# A look at volumes per atom across crystals that contain selenium

Below you'll find the volumes per atom of 7 crystals that contain selenium. Everything was calculated in VASP at the r2SCAN-L level. Just to be clear, the mean atomic mass comes from the formula, not from the calculations.

```
crystal             mean atomic mass (u)  volume per atom (Å³)
Ba2SeS (R-3m)                      96.42                  34.4
Pb2TeSe (Pmma)                    155.24                  33.0
CsScSe2 (R-3m)                     83.95                  29.1
GeSe2 (P3_121)                     76.86                  27.2
In2CuAsSe2 (I-4m2)                 87.67                  26.2
Zn4CdSe3S2 (I-4m2)                 67.50                  22.6
Cu3AsSe3S (R3m)                    66.82                  21.0
```

There's a general trend here: the larger the volume per atom, the higher the mean atomic mass, more or less. Ba2SeS and Pb2TeSe don't follow the trend. The volume per atom of Ba2SeS is 34.4 Å³, that of Pb2TeSe 33.0 Å³, yet Ba2SeS has the lower mean atomic mass: 96.42 u against 155.24 u. The range of volume per atom runs from 21.0 Å³ for Cu3AsSe3S up to 34.4 Å³ for Ba2SeS.